This section treats 11 single layers. The table gives their mean nearest-neighbour distance and minimum direct gap, each computed with vdW-DF-cx in VASP 6.6.1.

```
crystal    mean nearest-neighbour distance (Å)  minimum direct gap (eV)
GeSnO4                                  1.9790                     3.04
SnO                                     2.1410                     2.84
ZrNCl                                   2.3318                     2.13
WS2                                     2.4072                     1.95
GeSnS4                                  2.4652                     1.13
CdSnS2                                  2.5029                     2.10
CdSnSe2                                 2.6387                     1.71
InSbSe3                                 2.7674                     1.27
CdSnTe2                                 2.8225                     1.20
GeSb2Te3S                               2.8747                     0.44
GeSb2Te4                                2.9661                     0.56
```

For the minimum direct gap, GeSnO4 marks the upper end of the table at 3.04 eV, and GeSb2Te3S marks the lower end at 0.44 eV. As a rule, though not without exception, the crystals with the larger minimum direct gap show the smaller mean nearest-neighbour distance. One exception concerns CdSnSe2 and GeSnS4: CdSnSe2 has the larger minimum direct gap, 1.71 eV compared with 1.13 eV, but its mean nearest-neighbour distance, 2.6387 Å, is larger than the 2.4652 Å of GeSnS4.